## A look at crystals of space group Pm through their lattice parameter b, density and band gap

Using VASP 6.6.1 and the rev-vdW-DF2 method, we computed the lattice parameter b, density and band gap for 10 crystals of space group Pm, and the table gathers them in one place.

| crystal | b (Å) | density (g/cm³) | band gap (eV) |
|---|---|---|---|
| WTeS | 3.347 | 8.7 | 0.556 |
| WMo3Te8 | 3.504 | 8.0 | 0.000 |
| HfSeS | 3.674 | 6.8 | 0.325 |
| GeSnSe3S | 3.710 | 5.4 | 0.000 |
| Zr4Te5SeS2 | 3.795 | 5.6 | 0.000 |
| MnGeSeS | 3.824 | 5.0 | 0.000 |
| Sn4SeS3 | 4.067 | 5.3 | 0.689 |
| Sn8Se7S | 4.183 | 5.9 | 0.655 |
| Sn2BiSb3Te8 | 4.387 | 6.6 | 0.151 |
| Hg3SnTeSe3 | 4.459 | 7.6 | 0.000 |

The lattice parameter b does not appear to follow the band gap in any clear way for this set of crystals. Of the crystals in the table, 7 contain sulfur. Their mean band gap is 0.318 eV, against 0.050 eV for the others.